Here are 10 crystals with the diamond structure with their density and volume per atom. The values were calculated with BLYP, using the unnamed code.

| crystal | density (g/cm³) | volume per atom (Å³) |
|---|---|---|
| Ru | 7.9 | 21.23 |
| Bi | 6.7 | 51.53 |
| Sn | 5.0 | 39.62 |
| Tl | 6.7 | 50.76 |
| Rh | 7.7 | 22.14 |
| As | 4.0 | 30.72 |
| Mg | 0.9 | 45.41 |
| Zr | 4.5 | 33.75 |
| Si | 2.2 | 21.16 |
| Al | 1.5 | 29.19 |

- Of the crystals in the table, Bi has the largest volume per atom (51.53 Å³) and Si the smallest volume per atom (21.16 Å³).
- There is no clear pattern linking the density to the volume per atom in these data.
- A useful rule: density equals mean atomic mass over volume per atom. If the mass is in u and the volume in Å³, the factor 1.6605 converts the result to g/cm³.